## Computed minimum direct gap and mean nearest-neighbour distance of crystals of three elements

For 13 crystals of three elements we computed the minimum direct gap and mean nearest-neighbour distance at the PBEsol level in VASP. The results are given in the following table. The mean atomic mass is not a calculated result. It follows directly from the formula.

```
crystal           minimum direct gap (eV)  mean nearest-neighbour distance (Å)  mean atomic mass (u)
NaAlH4 (I4_1/a)                      4.48                                 1.76                     9
AlB3N4 (Amm2)                        3.26                                 1.60                    14
ScBN2 (P-4m2)                        0.51                                 1.77                    21
Mg5CdO6 (P-6m2)                      1.74                                 2.06                    27
CaSeO4 (F-43m)                       2.63                                 1.89                    31
HfSi3O8 (C2/m)                       3.39                                 1.81                    33
Mg2SnO4 (Imma)                       2.66                                 2.02                    33
ZnGe2O5 (P-1)                        2.17                                 1.82                    36
Al3Ga2P5 (R3m)                       1.94                                 2.36                    38
ScInO3 (R3)                          3.11                                 2.08                    42
KSbO3 (R-3)                          2.99                                 2.12                    42
K4HBr3 (P4/mmm)                      3.61                                 3.10                    50
Pb2TeSe (Pmc2_1)                     0.37                                 3.00                   155
```

The largest mean nearest-neighbour distance in the table belongs to K4HBr3 (3.10 Å), and the smallest to AlB3N4 (1.60 Å). Crystals with a larger mean nearest-neighbour distance tend to have a higher mean atomic mass as well, though not in every case. For Mg5CdO6 against ZnGe2O5 it works the other way: the larger mean nearest-neighbour distance belongs to Mg5CdO6 (2.06 Å against 1.82 Å), but the mean atomic mass of Mg5CdO6 is lower (27 u against 36 u).